The table lists volume per atom, maximum zone-centre phonon frequency without LO shift and density for 8 crystals of two elements. All values are calculated with PBE+SOC in VASP.

```
crystal,structure,volume per atom (Å³),"max. phonon at Γ, no LO shift (cm⁻¹)",density (g/cm³)
HfC,zinc blende,16.0,548.14,9.909
SnC,zinc blende,16.6,543.92,6.553
AlCo,CsCl type,11.6,327.24,6.152
AlNi,CsCl type,12.1,289.35,5.872
AlRh,CsCl type,13.5,276.10,7.974
AlCu,CsCl type,13.4,239.03,5.597
GaSb,zinc blende,30.0,209.08,5.291
InSb,zinc blende,36.6,164.06,5.371
```

HfC tops the table in maximum zone-centre phonon frequency without LO shift with 548.14 cm⁻¹, and InSb comes last with 164.06 cm⁻¹. Where maximum zone-centre phonon frequency without LO shift is higher, density is mostly higher as well.

An exception is AlCo: its maximum zone-centre phonon frequency without LO shift is higher than that of AlRh (327.24 cm⁻¹ against 276.10 cm⁻¹), yet its density is lower (6.152 g/cm³ against 7.974 g/cm³). For HfC and SnC, maximum zone-centre phonon frequency without LO shift is nearly equal at 548.14 cm⁻¹ and 543.92 cm⁻¹, yet density is 9.909 g/cm³ and 6.553 g/cm³.